### The density and volume per atom of crystals that contain indium

We calculated the density and volume per atom for 7 crystals that contain indium with PBEsol+D3 in GPAW 26.7.0. The results are given in the table. Only the mean atomic mass was independent of the calculations, being fixed by the formula of each crystal.

<table>
<tr><th>crystal</th><th>structure</th><th>density (g/cm³)</th><th>mean atomic mass (u)</th><th>volume per atom (Å³)</th></tr>
<tr><td>InP</td><td>wurtzite</td><td>4.88</td><td>72.9</td><td>24.8</td></tr>
<tr><td>GaInAs2</td><td>P-4m2</td><td>5.55</td><td>83.6</td><td>25.0</td></tr>
<tr><td>Nb3In</td><td>Pm-3n</td><td>9.34</td><td>98.4</td><td>17.5</td></tr>
<tr><td>InRh</td><td>CsCl type</td><td>11.36</td><td>108.9</td><td>15.9</td></tr>
<tr><td>InAg3</td><td>Cu3Au type</td><td>10.66</td><td>109.6</td><td>17.1</td></tr>
<tr><td>InPd</td><td>CsCl type</td><td>10.99</td><td>110.6</td><td>16.7</td></tr>
<tr><td>In3Sb</td><td>Cu3Au type</td><td>7.54</td><td>116.6</td><td>25.7</td></tr>
</table>

- Of all entries, In3Sb had the largest volume per atom (25.7 Å³) and InRh the smallest volume per atom (15.9 Å³).
- Crystals with a larger volume per atom mostly had a lower density, though the tendency was not strict.
- Comparing In3Sb with InP gave a counterexample. The volume per atom of In3Sb, 25.7 Å³, was larger than that of InP, 24.8 Å³, whereas its density, 7.54 g/cm³, was higher than the 4.88 g/cm³ found for InP.
- Although each atom of In3Sb took up more room than in InP, In3Sb had the higher density. This followed from the mean atomic masses, 116.6 u for In3Sb and 72.9 u for InP. Density is mean atomic mass over volume per atom, and the difference in mass outweighed the difference in volume.